For this exercise we took 9 crystals of space group F-43m and calculated their elastic constant C11 and minimum optical phonon frequency with PET-OMAD-S, using UPET. The results are in the table.

```
crystal     C11 (GPa)  min. optical phonon at Γ (cm⁻¹)
Li2AgPb            49                            108.9
MgIn4CdTe8         50                             25.9
MgIn4CdSe8         68                             36.8
MgIn4CdS8          85                             51.3
LiPdRhBi           88                            110.5
HfAl2Ru           158                            133.9
ZrAl2Ru           159                            140.8
Si7PbC8           326                            121.9
NbWMo2            390                            180.9
```

As a rule, a higher elastic constant C11 went along with a higher minimum optical phonon frequency in this table. The rule was a tendency, and it had exceptions. The trend breaks for MgIn4CdSe8 and Li2AgPb. Although the elastic constant C11 of MgIn4CdSe8 is higher (68 GPa, compared with 49 GPa for Li2AgPb), the minimum optical phonon frequency of MgIn4CdSe8 is lower (36.8 cm⁻¹, compared with 108.9 cm⁻¹). The mean minimum optical phonon frequency was 38.0 cm⁻¹ for the 3 crystals that contain indium and 132.8 cm⁻¹ for all the others. The highest minimum optical phonon frequency in the table belonged to NbWMo2, with 180.9 cm⁻¹, and the lowest to MgIn4CdTe8, with 25.9 cm⁻¹.